Each of the 8 crystals of space group P6_3mc that contain carbon below is given with its mean nearest-neighbour distance, lattice parameter c and density of states near the Fermi level. These were calculated with PBEsol in ABINIT 10.8.3.

```
crystal,mean nearest-neighbour distance (Å),c (Å),DOS within 0.2 eV of the Fermi level (states/eV per atom)
ZrTaAlC,2.3706,14.219,0.3
ZrAlWC,2.3214,13.979,0.5
TiTaAlC,2.2981,13.763,0.3
NbAlWC,2.2898,13.655,0.4
TaAlMoC,2.2822,13.566,0.4
TiAlWC,2.2624,13.557,0.4
TaSiC2,1.9550,11.038,0.4
MoSiC2,1.9246,11.118,0.4
```

Crystals with a larger lattice parameter c mostly have a larger mean nearest-neighbour distance too. Compare MoSiC2 and TaSiC2. The lattice parameter c is larger for MoSiC2 (11.118 Å) than for TaSiC2 (11.038 Å). The mean nearest-neighbour distance is smaller for MoSiC2 (1.9246 Å) than for TaSiC2 (1.9550 Å). At 14.219 Å, the lattice parameter c of ZrTaAlC is the largest here. The lattice parameter c of TaSiC2, 11.038 Å, is the smallest.